**Mean nearest-neighbour distance and band gap of crystals of space group Cm that contain selenium from calculation**

The mean nearest-neighbour distance and band gap in this table belong to 10 crystals of space group Cm that contain selenium and result from calculations with PBE in VASP 6.6.1. Unlike the other columns, the mean atomic mass comes from the chemical formula, not from a calculation.

```
crystal	mean nearest-neighbour distance (Å)	band gap (eV)	mean atomic mass (u)
Cd3HgTe3Se	2.79	0.00	124.95
Hg3SeS2	2.62	0.00	124.14
TaBiSe4	2.64	0.00	117.64
GeSn2Te2Se	2.92	0.36	107.37
CdHgSn3Se5	2.86	0.00	106.40
Zn2Cd3HgSe6	2.57	0.28	95.20
Sn6TeSe3S2	2.79	0.00	95.07
ZnCd2Se2S	2.48	0.78	80.03
MgMnSe2	2.56	0.88	59.30
Mg3ZnSe3S	2.49	2.11	50.91
```

Averaged over the 3 crystals that contain zinc, the band gap comes to 1.06 eV. The other crystals give a mean of 0.18 eV. Sort the table by mean atomic mass, and the band gap mostly decreases along it. GeSn2Te2Se and Sn6TeSe3S2 go against the tendency. The mean atomic mass of GeSn2Te2Se is higher (107.37 u, compared with 95.07 u), and still its band gap is larger: 0.36 eV compared with 0.00 eV.